Calculated distance to the site's neighbours and change in volume per atom for point defects in crystals that contain molybdenum

MACE-MPA-0 calculations in MACE supply the distance to the site's neighbours and change in volume per atom for the 10 point defects in crystals that contain molybdenum of this table.

| crystal | crystal structure | defect | mean distance to neighbours (Å) | change in volume (%) |
|---|---|---|---|---|
| Nb3Al2Mo3 | Pmm2 | 25% Ge | 2.853 | -0.3 |
| Al2Fe3Mo3C2 | P-4m2 | 8.33% Cr | 1.869 | -2.2 |
| TiAl4Mo | C2/m | W-doped, cell of 24 atoms | 2.807 | -0.4 |
| W2Mo3Si3 | Ibam | Al-doped, cell of 32 atoms | 2.587 | 0.5 |
| Nb3Al2Mo3C4 | P-3m1 | 16.7% Ti | 2.180 | -0.1 |
| MoC | WC type | Mn-doped, cell of 36 atoms | 2.117 | -0.9 |
| MoPbO4 | I4_1/a | W-doped, cell of 24 atoms | 1.826 | 0.1 |
| Ba2ZnMoO6 | Fm-3m | N-doped, cell of 40 atoms | 1.973 | 0.1 |
| MoGe2 | I4/mmm | Ga-doped, cell of 27 atoms | 2.770 | -0.3 |
| NbMo2 | CdI2 type | 16.7% Sn, +2.4% biaxial strain in the (0001) plane | 2.850 | 0.7 |

The largest change in volume per atom is found for NbMo2 with 16.7% Sn and the smallest for Al2Fe3Mo3C2 with 8.33% Cr, with 0.7 % and -2.2 %. The change in volume per atom does not follow the distance to the site's neighbours in any clear way here. Crystals that contain carbon, 3 in number, average -1.1 % in change in volume per atom. The remaining ones average 0.1 %.